For each of 17 crystals that contain lanthanum, the Grüneisen parameter and mean nearest-neighbour distance were calculated with PBEsol, using VASP 6.6.1, and are entered in the table.

\begin{tabular}{lrr}
\hline
crystal & Grüneisen parameter at 300 K & mean nearest-neighbour distance (Å) \\
\hline
LaY3 (Cu3Au type) & 0.773 & 3.557 \\
La2O3 (R-3c) & 1.016 & 2.384 \\
La6AlInN2 (Fm-3m) & 1.075 & 2.732 \\
LaCu2 (P6/mmm) & 1.101 & 2.680 \\
LaMg2 (cubic Laves) & 1.287 & 3.246 \\
CsK2La3S6 (C2/m) & 1.365 & 2.972 \\
LaAs (rock salt) & 1.477 & 3.055 \\
La4PS3 (Pm-3m) & 1.563 & 2.923 \\
La2SbAs (P4/mmm) & 1.565 & 3.144 \\
La4PSe3 (Pm-3m) & 1.606 & 3.002 \\
La4TeS3 (Pm-3m) & 1.795 & 2.990 \\
La4PTe3 (Pm-3m) & 1.843 & 3.148 \\
LaPb3Te4 (Pm-3m) & 1.858 & 3.233 \\
LaPbS2 (P4/mmm) & 1.935 & 2.928 \\
LaY3Se4 (Pm-3m) & 1.937 & 2.893 \\
LaNi2P2 (I4/mmm) & 2.236 & 2.439 \\
LaPt2 (cubic Laves) & 2.421 & 2.895 \\
\hline
\end{tabular}

LaPt2 has the largest Grüneisen parameter, at 2.421. LaY3 has the smallest, at 0.773. Plotted against the Grüneisen parameter, the mean nearest-neighbour distance would show no clear pattern for these entries. Replacing one element by the next one down its group raises the Grüneisen parameter each time: La4PS3 1.563, La4PSe3 1.606, La4PTe3 1.843.